Here we turn to 9 crystals of three elements. Their formation energies, as calculated with PBE+D3(BJ) in VASP, are listed in the table that follows. The column for the mean atomic mass requires no calculation, as it is given by the formula of each crystal.

| crystal | structure | mean atomic mass (u) | formation energy (eV/atom) |
|---|---|---|---|
| ZnSnTe2 | P-6m2 | 109.8 | -0.09 |
| LiAg2Sb | Heusler | 86.1 | -0.23 |
| GaIn3S4 | P3m1 | 67.8 | -0.60 |
| Al3B5Sb8 | P3m1 | 69.3 | 0.43 |
| Bi4SeS5 | Pm | 107.5 | -0.46 |
| GeSnSe4 | P-3m1 | 84.5 | -0.24 |
| Nb4Te3S5 | Cm | 76.2 | -0.90 |
| Hf4Se3S5 | P3m1 | 92.6 | -1.56 |
| W2Se3S | P-6m2 | 106.1 | -0.64 |

In this table, the formation energy and the mean atomic mass show no clear relation to each other. If we separate out the 5 crystals that contain sulfur, their mean formation energy comes to -0.83 eV/atom, compared with -0.03 eV/atom for the others. The formation energy is highest for Al3B5Sb8, where it reaches 0.43 eV/atom, and lowest for Hf4Se3S5, where it comes to -1.56 eV/atom.